This section reports calculated values of the electron affinity, ionisation energy and band gap for 15 films that contain tin. All calculations were carried out in GPAW at the HSE06@PBE level. The underlying structures are those obtained from an earlier relaxation with PBE.

| crystal | crystal structure | film | electron affinity (eV) | ionisation energy (eV) | band gap (eV) |
|---|---|---|---|---|---|
| GeSnO4(110) | I4_1md | 9.4 Å | 6.3 | 9.34 | 3.06 |
| ZnSnO3(100) | C2/m | 6.3 Å | 5.4 | 7.62 | 2.21 |
| SnS2(001) | Fd-3m | 10.5 Å | 4.9 | 6.65 | 1.75 |
| Tl2SnCl6(111) | Fm-3m | 11.9 Å | 4.4 | 8.26 | 3.81 |
| Ge2SnTe3(010) | Cm | 8.6 Å | 3.9 | 4.93 | 1.01 |
| SnPbTeSe(11-20) | R3m | 6.7 Å | 3.9 | 4.72 | 0.83 |
| SnS(010) | Pnma | 4.0 Å | 3.7 | 5.50 | 1.84 |
| GeSnSe2(11-20) | R3m | 4.1 Å | 3.6 | 5.27 | 1.62 |
| Na4SnS4(001) | P-42_1c | 10.5 Å | 3.6 | 6.64 | 3.03 |
| Si2Sn(100) | I-4m2 | 8.3 Å, H-capped | 3.4 | 4.84 | 1.44 |
| SiSn(10-10) | wurtzite | 7.4 Å, H-capped | 3.4 | 4.95 | 1.57 |
| Si2Ge3Sn(100) | I-4m2 | 8.2 Å, H-capped | 3.2 | 4.73 | 1.49 |
| SnPb2S3(110) | I4/mmm | 11.9 Å | 3.0 | 4.70 | 1.65 |
| Si5Sn(11-20) | P3m1 | 4.0 Å, H-capped | 2.8 | 5.51 | 2.74 |
| SrSnSe2(11-20) | R-3m | 8.8 Å | 2.3 | 4.46 | 2.12 |

- The electron affinity ranges from 2.3 eV for SrSnSe2(11-20) to 6.3 eV for GeSnO4(110).
- As a rule, though not without exceptions, a higher ionisation energy is accompanied by a larger electron affinity.
- A counterexample is provided by Si5Sn(11-20) and SnPbTeSe(11-20). The former has the higher ionisation energy, 5.51 eV as opposed to 4.72 eV, but the smaller electron affinity, 2.8 eV as opposed to 3.9 eV.